## Table of shear modulus, elastic constant C11 and mean nearest-neighbour distance for crystals of space group R-3m

Calculations with PET-OMat-S in UPET give the shear modulus, elastic constant C11 and mean nearest-neighbour distance listed below for 16 crystals of space group R-3m. The mean atomic mass is not a result of the calculations, but follows directly from the formula.

```
crystal      mean atomic mass (u)  shear modulus (GPa)  C11 (GPa)  mean nearest-neighbour distance (Å)
Sc7GaN8                      31.0                  122     393.30                                 2.24
ZrV4N5                       36.5                  115     384.03                                 2.09
Be2AlGaIr4                  110.5                  111     379.67                                 2.51
TaWN                        126.3                   70     373.70                                 2.19
Hf5GeN8                      76.9                   70     349.31                                 2.09
Co2NiCu                      60.0                   81     331.95                                 2.48
MnCo3                        57.9                   62     306.80                                 2.45
V7Fe6                        53.2                   70     302.51                                 2.38
TiPdSi4                      44.4                   51     159.97                                 2.48
NiRuGe4                      75.0                   22     146.27                                 2.51
AgAu4                       179.2                   11     141.58                                 2.92
Cs2ZrNi3F12                  42.3                   25      85.07                                 2.12
SrHfSb2                     127.4                   27      84.13                                 3.04
Ge5Te3Se2                    90.4                   30      84.10                                 2.92
Ga4As3                       72.0                    6      62.53                                 2.64
Bi                          209.0                   11      54.23                                 3.10
```

Among these crystals, the shear modulus of Sc7GaN8 is the highest, at 122 GPa. That of Ga4As3 is the lowest, at 6 GPa. The table shows a tendency for the elastic constant C11 to be higher in crystals whose shear modulus is higher. One exception concerns Ge5Te3Se2 and NiRuGe4. The shear modulus is higher for Ge5Te3Se2 (30 GPa) than for NiRuGe4 (22 GPa), while the elastic constant C11 of Ge5Te3Se2, at 84.10 GPa, is lower than that of NiRuGe4, at 146.27 GPa.